**Crystals that contain lead: computed density and volume per atom**

HSEsol calculations with the unnamed code were performed for 6 crystals that contain lead, and the resulting density and volume per atom are given in the table. The mean atomic mass is not a calculated result but follows directly from the chemical formula.

```
crystal,structure,density (g/cm³),volume per atom (Å³),mean atomic mass (u)
CdPbS2,P4/mmm,7.023,22.68,95.9
Cd3PbSe4,Pm-3m,7.539,23.69,107.5
CdPbSe2,P4/mmm,7.841,25.28,119.4
PbS,rock salt,7.737,25.68,119.6
CdPb3Se4,Pm-3m,8.115,26.85,131.2
PbSe,rock salt,8.384,28.34,143.1
```

The volumes per atom range from 22.68 Å³ for CdPbS2 to 28.34 Å³ for PbSe. Sorting by volume per atom and sorting by mean atomic mass yield identical orders for all crystals in the table.